# Calculated effective electron mass and band gap of crystals that contain oxygen

This table collects the calculated effective electron mass and band gap of 8 crystals that contain oxygen. VASP serves for all calculations, which use PBE. As is common for PBE, the calculated band gaps tend to be smaller than the measured values.

| crystal | structure | electron mass (mₑ) | band gap (eV) |
|---|---|---|---|
| SrPbO3 | Imma | 0.44 | 0.450 |
| Ca4BiSbO | Cmcm | 0.22 | 0.858 |
| Ba3Ti2PbO9 | Cmmm | 0.47 | 1.157 |
| SiGeSn2O8 | P-1 | 0.22 | 1.249 |
| Al2TeO6 | P4_2/mnm | 0.38 | 1.854 |
| TaGaO4 | Cmc2_1 | 0.67 | 2.404 |
| NaLiN2O6 | R-3 | 2.93 | 2.969 |
| LaYSc2O6 | Pm | 1.14 | 3.306 |

The effective electron mass and the band gap follow a common trend: where the effective electron mass is larger, the band gap is usually larger too. SrPbO3 and SiGeSn2O8 illustrate a departure: the effective electron mass is 0.44 mₑ for SrPbO3 and 0.22 mₑ for SiGeSn2O8, but the band gap of SrPbO3 (0.450 eV) is smaller than that of SiGeSn2O8 (1.249 eV).